Calculations with M06-2X in VASP gave the band gaps of 17 crystals of four elements, which are collected in this table. The geometries used here came from an earlier relaxation with r2SCAN. The column of mean atomic mass was derived from the formulas alone. Calculations of this kind did not show whether all of these crystals can be made, and some of them exist only on paper.

| crystal | structure | mean atomic mass (u) | band gap (eV) |
|---|---|---|---|
| SrGe2PbO6 | Fm-3m | 53.6 | 5.38 |
| Al2CuAuS4 | I-4 | 55.3 | 5.35 |
| Mg2ZnHgS4 | I-42m | 55.4 | 5.18 |
| BaGe2PbO6 | Fm-3m | 58.6 | 4.88 |
| Ga2CuAuS4 | I-4 | 66.0 | 4.70 |
| Zn2GaCuTe4 | I-42m | 96.8 | 4.28 |
| AlGaInP3 | P3m1 | 50.7 | 4.16 |
| Mg2ZnHgTe4 | I-42m | 103.1 | 4.11 |
| Ca2GaCuTe4 | I-42m | 90.5 | 3.99 |
| AlGaBP3 | P3m1 | 33.4 | 3.88 |
| AlGaTlP3 | P3m1 | 65.7 | 3.71 |
| In2CuAuS4 | I-4 | 77.3 | 3.54 |
| In2CuAsTe2 | I-4m2 | 103.9 | 3.12 |
| In2AgAsTe2 | I-4m2 | 111.3 | 2.96 |
| Cu2HgSnTe4 | Fmm2 | 119.6 | 2.86 |
| Cu2HgSnTe4 | C2 | 119.6 | 2.84 |
| Cu2HgSnTe4 | Ama2 | 119.6 | 2.83 |

Crystals with a higher mean atomic mass mostly had a smaller band gap. One counterexample was BaGe2PbO6, whose mean atomic mass of 58.6 u was higher than that of AlGaBP3, at 33.4 u. Its band gap, 4.88 eV, was nevertheless larger than the 3.88 eV found for AlGaBP3. The 3 crystals that contain tin had a mean band gap of 2.84 eV, the others one of 4.23 eV.